Calculated values of work function and density of states near the Fermi level for a set of films that contain phosphorus

This table collects 6 films that contain phosphorus. Their work function and density of states near the Fermi level were calculated with SIESTA 5.4.2 at the RPBE level. Structure relaxation was done in an earlier step, using PBE.

```
crystal        crystal structure                   film  work function (eV)  DOS within 0.2 eV of the Fermi level (states/eV per atom)
MoP(11-20)               WC type                  4.9 Å                 4.5                                                      0.403
Ir2P(111)           antifluorite                  6.5 Å                 4.2                                                      0.545
TaNbAsP(100)                Imm2                 10.1 Å                 4.2                                                      0.559
Ta5As3P2(100)                  –  9 Å, P at the surface                 4.3                                                      0.563
Zr2CoP(010)               P2_1/m                  5.5 Å                 2.9                                                      0.995
Cs2ZrAsP(010)               Immm                  5.3 Å                 2.4                                                      1.023
```

The density of states near the Fermi level spans from 0.403 states/eV per atom for MoP(11-20) up to 1.023 states/eV per atom for Cs2ZrAsP(010). The density of states near the Fermi level mostly runs against the work function: when the work function is larger, the density of states near the Fermi level is usually lower. The trend does not hold for Ta5As3P2(100) and Ir2P(111). Ta5As3P2(100) has a larger work function than Ir2P(111) (4.3 eV and 4.2 eV). Its density of states near the Fermi level of 0.563 states/eV per atom is still higher than the 0.545 states/eV per atom of Ir2P(111).